## Minimum direct gap and effective hole mass across crystals of three elements

We ran TPSS in VASP 6.6.1 on 8 crystals of three elements. What came out is the minimum direct gap and effective hole mass you see in the table. Structures first, then these numbers. The structures were relaxed with r2SCAN+rVV10.

```
crystal   structure  minimum direct gap (eV)  hole mass (mₑ)
Mo4Te7Se         Cm                      0.9           1.778
AlBN2          Pmm2                      2.9           1.653
B3SbN2          R32                      1.1           1.507
ScBN2          Pmm2                      1.0           1.130
B3AsN2          R32                      1.6           1.032
B3PN2           R32                      2.2           0.879
GaB2N3         Cmcm                      2.7           0.802
InB2N3         Cmcm                      0.8           0.561
```

- Sort by the effective hole mass and look at the minimum direct gap. It jumps around. No clear relation.
- Follow one element down its group: B3PN2 0.879 mₑ, B3AsN2 1.032 mₑ, B3SbN2 1.507 mₑ. The effective hole mass increases at every step.
- The effective hole mass runs from 0.561 mₑ for InB2N3 up to 1.778 mₑ for Mo4Te7Se.